The minimum direct gaps of 8 crystals with the wurtzite structure were calculated with revTPSS, using VASP 6.6.1, and are collected in the table. The geometries used here come from relaxations with PBEsol. Unlike the other columns, the mean atomic mass comes directly from the formula.

```json
[
  {"crystal": "BN", "mean atomic mass (u)": 12.4, "minimum direct gap (eV)": 8.466},
  {"crystal": "BeO", "mean atomic mass (u)": 12.5, "minimum direct gap (eV)": 7.530},
  {"crystal": "AlN", "mean atomic mass (u)": 20.5, "minimum direct gap (eV)": 4.138},
  {"crystal": "GaN", "mean atomic mass (u)": 41.9, "minimum direct gap (eV)": 1.788},
  {"crystal": "CuI", "mean atomic mass (u)": 95.2, "minimum direct gap (eV)": 1.494},
  {"crystal": "SnC", "mean atomic mass (u)": 65.4, "minimum direct gap (eV)": 0.859},
  {"crystal": "ZnO", "mean atomic mass (u)": 40.7, "minimum direct gap (eV)": 0.692},
  {"crystal": "SiSn", "mean atomic mass (u)": 73.4, "minimum direct gap (eV)": 0.226}
]
```

The minimum direct gap ranges from 0.226 eV for SiSn to 8.466 eV for BN. On the whole, the mean atomic mass is lower where the minimum direct gap is larger. The tendency does not hold for CuI and ZnO. Although CuI has the larger minimum direct gap of the two (1.494 eV, 0.692 eV), its mean atomic mass of 95.2 u is higher than the 40.7 u of ZnO.